### Crystals of space group P2_1: maximum zone-centre phonon frequency without LO shift, transverse speed of sound and Poisson's ratio

Below are the maximum zone-centre phonon frequency without LO shift, transverse speed of sound and Poisson's ratio of 13 crystals of space group P2_1. All values were calculated with PET-OMat-S using UPET 0.3.1.

| crystal | max. phonon at Γ, no LO shift (cm⁻¹) | transverse speed of sound (km/s) | Poisson's ratio |
|---|---|---|---|
| WTeO6 | 972 | 4.11 | 0.1682 |
| Ru2Sb2TeS | 348 | 3.03 | 0.2393 |
| Fe2SiGe | 428 | 3.80 | 0.2454 |
| CrCoGe2 | 311 | 3.02 | 0.2764 |
| Al2CoNi | 395 | 3.48 | 0.3005 |
| HfMoO4 | 734 | 3.45 | 0.3040 |
| RuMoGe2 | 296 | 2.87 | 0.3067 |
| ZnTl2Cl4 | 277 | 0.89 | 0.3114 |
| Ni2Sb2PCl | 318 | 2.21 | 0.3249 |
| Pt2SiGe | 362 | 1.88 | 0.3295 |
| Pd2Sb2PI | 264 | 1.83 | 0.3562 |
| Pd2Sb2PBr | 283 | 1.82 | 0.3653 |
| Pd2Sb2PCl | 295 | 1.70 | 0.3787 |

Maximum zone-centre phonon frequency without LO shift and transverse speed of sound tend to rise together here: a higher transverse speed of sound mostly comes with a higher maximum zone-centre phonon frequency without LO shift. One exception is CrCoGe2: its transverse speed of sound is higher than that of Pt2SiGe (3.02 km/s against 1.88 km/s), yet its maximum zone-centre phonon frequency without LO shift is lower (311 cm⁻¹ against 362 cm⁻¹). Down the group, with all else equal, the maximum zone-centre phonon frequency without LO shift falls step by step: Pd2Sb2PCl 295 cm⁻¹, Pd2Sb2PBr 283 cm⁻¹, Pd2Sb2PI 264 cm⁻¹. The transverse speed of sound of Al2CoNi is 3.48 km/s, close to the 3.45 km/s of HfMoO4, yet the maximum zone-centre phonon frequency without LO shift is 395 cm⁻¹ against 734 cm⁻¹.